# Crystals of space group Pa-3 that contain selenium: calculated formation energy and mean nearest-neighbour distance

The table gives the formation energy and mean nearest-neighbour distance calculated for 7 crystals of space group Pa-3 that contain selenium. The calculations were performed with GPAW at the PBE level.

<table>
<tr><th>crystal</th><th>formation energy (eV/atom)</th><th>mean nearest-neighbour distance (Å)</th></tr>
<tr><td>CoSe2</td><td>-0.27</td><td>2.4139</td></tr>
<tr><td>CuSe2</td><td>-0.09</td><td>2.4444</td></tr>
<tr><td>ZnSe2</td><td>-0.33</td><td>2.4871</td></tr>
<tr><td>OsSe2</td><td>-0.18</td><td>2.4932</td></tr>
<tr><td>PdSe2</td><td>-0.25</td><td>2.4996</td></tr>
<tr><td>RhSe2</td><td>-0.39</td><td>2.5324</td></tr>
<tr><td>HgSe2</td><td>-0.04</td><td>2.5556</td></tr>
</table>

The largest mean nearest-neighbour distance in the table is found for HgSe2 (2.5556 Å), and the smallest for CoSe2 (2.4139 Å). When the formation energy is compared with the mean nearest-neighbour distance, no clear pattern emerges.